**Minimum optical phonon frequency, maximum zone-centre phonon frequency without LO shift and lattice parameter c of crystals of space group R32**

I ran SevenNet-0+D3(BJ) calculations in SevenNet 0.13.0 for 16 crystals of space group R32 and collected their minimum optical phonon frequency, maximum zone-centre phonon frequency without LO shift and lattice parameter c in the table below.

| crystal | min. optical phonon at Γ (cm⁻¹) | max. phonon at Γ, no LO shift (cm⁻¹) | c (Å) |
|---|---|---|---|
| CsLiBi2O6 | -211 | 578.1 | 14.89 |
| RbLiBi2O6 | -211 | 613.4 | 14.66 |
| NaLiBi2O6 | -186 | 616.7 | 14.25 |
| BaAl2SnO6 | -218 | 744.9 | 13.48 |
| BaTiAl2O6 | -300 | 824.8 | 13.38 |
| MgGeO3 | 200 | 719.1 | 13.35 |
| BaZrAl2O6 | -231 | 777.0 | 13.16 |
| BaHfAl2O6 | -239 | 784.1 | 13.15 |
| LaAl2BiO6 | -95 | 737.5 | 13.02 |
| LaAl2SbO6 | -183 | 742.5 | 12.99 |
| SrTiAl2O6 | -314 | 849.2 | 12.97 |
| ZrAl2PbO6 | -221 | 790.2 | 12.90 |
| LaYAl2O6 | -91 | 751.5 | 12.89 |
| SrZrAl2O6 | -224 | 803.9 | 12.75 |
| CaZrAl2O6 | -201 | 795.0 | 12.52 |
| Sc2H3Br3 | 87 | 1833.0 | 12.08 |

I see a tendency for the maximum zone-centre phonon frequency without LO shift to run against the lattice parameter c: where the lattice parameter c is larger, the maximum zone-centre phonon frequency without LO shift is mostly lower. I find that BaTiAl2O6 and LaYAl2O6 break the tendency. BaTiAl2O6 has the larger lattice parameter c (13.38 Å to 12.89 Å), while its maximum zone-centre phonon frequency without LO shift, 824.8 cm⁻¹, is higher than that of LaYAl2O6, 751.5 cm⁻¹.

In the phonon table below, I list imaginary frequencies as negative numbers. Any negative entry means the structure is not stable in this form. Calculations of this kind cannot tell me whether every crystal here can be made, and some are known only on paper.